### Tabulated work function, band gap and surface energy of films that contain potassium

The table below lists the work function, band gap and surface energy of 14 films that contain potassium, as calculated with PBE in GPAW.

```
crystal          crystal structure    film  work function (eV)  band gap (eV)  surface energy (J/m²)
K2SiPbTe4(010)                C2/m  10.5 Å               3.964           0.00                 −0.011
K2WCl6(111)                  Fm-3m  11.5 Å               4.169           0.00                  0.058
K2Ba3Sr3(11-20)                R3m  10.6 Å               2.447           0.00                  0.247
KTiS2(11-20)                  R-3m   7.3 Å               2.942           0.00                  0.291
KAu2(10-10)               P6_3/mmc  15.0 Å               2.701           0.00                  0.324
K2PdAs2(100)                  Cmcm   9.9 Å               2.891           0.00                  0.346
KIn4(100)                   I4/mmm   9.9 Å               3.490           0.00                  0.392
KZn2Ga2(100)                P4/nmm   4.4 Å               2.863           0.00                  0.411
KAg3Se2(100)                  C2/m  22.6 Å               4.102           0.00                  0.420
KMnS2(001)                    C2/c  12.2 Å               4.563           0.00                  0.543
K2CuAs(010)                   Cmcm  11.4 Å               2.674           0.00                  0.582
KMnP(100)                   P4/nmm   9.5 Å               2.856           0.00                  0.656
KLaAl8(010)                   C2/m   8.9 Å               3.662           0.00                  0.797
KCO2(010)                     Pbam  16.6 Å               3.895           0.00                  1.379
```

No clear relation between surface energy and work function is apparent in this table. At 1.379 J/m², the surface energy of KCO2(010) is the highest in this set. That of K2SiPbTe4(010), at −0.011 J/m², is the lowest.